I calculated the density and volume per atom of 16 crystals that contain lead with r2SCAN. The program used was VASP. The results are collected in the table.

| crystal | density (g/cm³) | volume per atom (Å³) |
|---|---|---|
| Ge5Sn2Pb (P3m1) | 6.008 | 27.910 |
| Cd5PbSe3S3 (Cm) | 5.360 | 28.457 |
| Hg2Pb4SeS5 (P3m1) | 6.265 | 32.454 |
| GdRu2Pb2 (I4/mmm) | 11.312 | 22.717 |
| ZrHf2Pb3O9 (P4/mmm) | 9.517 | 14.120 |
| BaPbF6 (R-3m) | 6.020 | 15.811 |
| Pb6Te2Se3S (Cm) | 7.596 | 32.199 |
| BaHgPb (C2/m) | 9.027 | 33.423 |
| Li2MgPb (Heusler) | 5.293 | 19.245 |
| NbPbNO2 (P4/mmm) | 8.588 | 13.385 |
| Si3SnPbC3 (Pm) | 5.950 | 15.566 |
| CdSnPb2S4 (P4/mmm) | 6.527 | 24.609 |
| Zn2Pb2Se3S (Pm) | 6.365 | 26.550 |
| Nb2Pb4O9 (P-3m1) | 8.048 | 15.937 |
| CdPb3Te2Se2 (P2_1/m) | 7.812 | 30.481 |
| PbZrO3 (R3m) | 7.803 | 14.745 |

The density ranges from 5.293 g/cm³ for Li2MgPb to 11.312 g/cm³ for GdRu2Pb2. The volume per atom does not show a clear connection to the density here. Mass per atom over volume per atom gives the density. In our units these are u and Å³. The factor 1.6605 turns the quotient into g/cm³.